### Crystals that contain zinc: effective electron mass and effective hole mass

Listed here are 12 crystals that contain zinc with their effective electron mass and effective hole mass, all calculated at the PBE level using CP2K. Before the calculations, the structures were relaxed using PBEsol.

```
crystal	electron mass (mₑ)	hole mass (mₑ)
Zn2TeSe (Pmn2_1)	0.09	0.216
Zn5Te4Se (I-4)	0.09	0.198
La2ZnO4 (I4/mmm)	0.50	0.678
Zn8Cd2TeSeS8 (Pm)	0.14	0.324
LiZnPO4 (I-4)	0.53	2.767
Zn5SeS4 (R3m)	0.16	0.400
Zn2Cd2TeSe2S (P3m1)	0.09	0.210
Mg3Zn2O5 (R-3m)	0.29	1.153
ZnCdGeSnO6 (R3)	0.18	2.554
Zn6CdHgS8 (P3m1)	0.17	0.478
MgZnCd2O4 (Pm)	0.14	0.385
Mg2Zn5O7 (Cm)	0.21	0.622
```

The largest effective hole mass belongs to LiZnPO4 (2.767 mₑ), the smallest effective hole mass to Zn5Te4Se (0.198 mₑ). The effective hole mass generally follows the effective electron mass: where one is larger, the other is usually larger. Compare La2ZnO4 and ZnCdGeSnO6: 0.50 mₑ against 0.18 mₑ for the effective electron mass, but 0.678 mₑ against 2.554 mₑ for the effective hole mass, so the effective hole mass of La2ZnO4 is smaller despite its larger effective electron mass. Splitting the table, the 6 crystals that contain oxygen give a mean effective hole mass of 1.360 mₑ, the remainder 0.304 mₑ.

Whether each of these crystals can actually be made is not something these calculations show. Some exist only on paper.